## Table of lattice parameter c and formation energy for crystals of space group P4bm that contain oxygen

I calculated the lattice parameter c and formation energy of 6 crystals of space group P4bm that contain oxygen with SevenNet-l3i5, using SevenNet, and collected the results in the table below.

| crystal | c (Å) | formation energy (eV/atom) |
|---|---|---|
| SrLaCuBO5 | 7.53 | -2.4782 |
| BaLaCuBO5 | 7.68 | -2.4828 |
| Sr2Si2GeO8 | 5.18 | -2.6383 |
| Sr2TiSi2O8 | 5.09 | -2.9989 |
| Sr2ZrSi2O8 | 5.07 | -3.0035 |
| Sr2HfSi2O8 | 5.06 | -3.0564 |

I find the highest formation energy for SrLaCuBO5 (-2.4782 eV/atom) and the lowest formation energy for Sr2HfSi2O8 (-3.0564 eV/atom). On the whole, a higher formation energy goes with a larger lattice parameter c in this table.

SrLaCuBO5 has a higher formation energy than BaLaCuBO5 (-2.4782 eV/atom against -2.4828 eV/atom), yet its lattice parameter c is smaller (7.53 Å against 7.68 Å). I see a steady fall of the formation energy along Sr2TiSi2O8 -2.9989 eV/atom, Sr2ZrSi2O8 -3.0035 eV/atom, Sr2HfSi2O8 -3.0564 eV/atom, where a single element moves down a group.